The table below holds 17 crystals that contain strontium. Its columns give the band gap and formation energy. The values come from calculations with PBE in Quantum ESPRESSO 7.5.

```
crystal        structure  band gap (eV)  formation energy (eV/atom)
K2Ba3Sr2Ca           R3m           0.00                        0.12
Sr3CaMg8            P3m1           0.00                       -0.10
SrLa2In          Heusler           0.00                       -0.12
SrCa2MgSi2        Pmc2_1           0.24                       -0.38
Sr5Zr3Si8             C2           0.00                       -0.39
BaSrGa8             C2/m           0.00                       -0.43
SrCaCo2O4         I4/mmm           0.00                       -1.81
Sr3Se2S            P-6m2           2.23                       -2.03
SrCaCl4             R-3m           5.15                       -2.46
Sr2TiRuO6         P4/mcc           0.00                       -2.47
Sr2TiSnO6         P4/mbm           2.00                       -2.67
Sr4MgZnB4O12        C2/m           4.14                       -2.67
SrTi2SnO6         P4/mmm           1.59                       -2.67
SrZr2PbO6           P4mm           3.29                       -2.84
SrZrAl2O6          I-42m           2.86                       -2.98
BaSr2Hf4PbO12     I4/mmm           3.45                       -3.15
Sr4Zr3TiO12        Im-3m           2.72                       -3.22
```

K2Ba3Sr2Ca has the highest formation energy here, 0.12 eV/atom. Sr4Zr3TiO12 has the lowest, -3.22 eV/atom. A higher formation energy usually means a smaller band gap in this table. The link is a tendency, not an exact one. Compare SrCaCl4 with Sr4Zr3TiO12. The formation energy of SrCaCl4 is higher, -2.46 eV/atom against -3.22 eV/atom. But the band gap of SrCaCl4 is larger, 5.15 eV against 2.72 eV. Measured band gaps are usually larger than those from PBE.